**Lattice parameter a and density across crystals of space group P4/mbm that contain iodine**

For 7 crystals of space group P4/mbm that contain iodine, the lattice parameter a and density were calculated with PET-OMat-S using UPET 0.3.1, and the results are collected below. The mean atomic mass in the table is not a calculated result. It follows directly from the formula.

\begin{tabular}{lrrr}
\hline
crystal & mean atomic mass (u) & a (Å) & density (g/cm³) \\
\hline
KBaI3 & 111 & 9.16 & 3.280 \\
KCaI3 & 92 & 8.48 & 3.410 \\
CsGeI3 & 117 & 8.46 & 4.489 \\
KScI2N2 & 61 & 8.41 & 3.218 \\
CsPbI3 & 144 & 8.83 & 4.725 \\
CsSnI3 & 126 & 8.75 & 4.299 \\
NaScI2N2 & 58 & 8.23 & 3.232 \\
\hline
\end{tabular}

Of all the crystals listed, KBaI3 comes out with the largest lattice parameter a (9.16 Å), while NaScI2N2 has the smallest (8.23 Å). Crystals with a higher mean atomic mass mostly have a larger lattice parameter a as well.

CsSnI3 does not fit this tendency. Its mean atomic mass is higher than that of KBaI3 (126 u against 111 u), yet its lattice parameter a is smaller (8.75 Å against 9.16 Å). In the series CsGeI3 8.46 Å, CsSnI3 8.75 Å, CsPbI3 8.83 Å, only one element changes, moving down its group, and the lattice parameter a goes up at every step.